Here you will find calculated values of the minimum direct gaps for 12 crystals of three elements. The calculations were done with LDA in Quantum ESPRESSO 7.5. The crystal structures had been relaxed with PBE before these calculations were made. Please keep in mind that the mean atomic mass follows from the formula alone and did not come out of the calculations.

<table>
<tr><th>crystal</th><th>structure</th><th>minimum direct gap (eV)</th><th>mean atomic mass (u)</th></tr>
<tr><td>Sc6InN7</td><td>Immm</td><td>0.423</td><td>34</td></tr>
<tr><td>CdZnS2</td><td>P3m1</td><td>1.028</td><td>60</td></tr>
<tr><td>Al2SeS</td><td>Pmn2_1</td><td>1.635</td><td>41</td></tr>
<tr><td>Sc4InN5</td><td>I4/m</td><td>1.430</td><td>36</td></tr>
<tr><td>Mg2HgS3</td><td>P6_3mc</td><td>0.876</td><td>58</td></tr>
<tr><td>Al2Ga3N5</td><td>I-4m2</td><td>2.310</td><td>33</td></tr>
<tr><td>RbIO3</td><td>R3m</td><td>2.740</td><td>52</td></tr>
<tr><td>ZnSn2S3</td><td>P3m1</td><td>1.402</td><td>66</td></tr>
<tr><td>NaFeN</td><td>P6_3mc</td><td>0.620</td><td>31</td></tr>
<tr><td>AlInO3</td><td>R-3c</td><td>1.891</td><td>38</td></tr>
<tr><td>TiSiO4</td><td>Cmmm</td><td>1.004</td><td>23</td></tr>
<tr><td>BaCO3</td><td>R3m</td><td>4.293</td><td>39</td></tr>
</table>

Comparing the mean atomic mass with the minimum direct gap across the table, no clear pattern appears. The largest minimum direct gap in the table belongs to BaCO3, at 4.293 eV. The smallest belongs to Sc6InN7, at 0.423 eV. If the table is split into the 4 crystals that contain oxygen and the rest, the mean minimum direct gap is 2.482 eV for the first group and 1.216 eV for the second.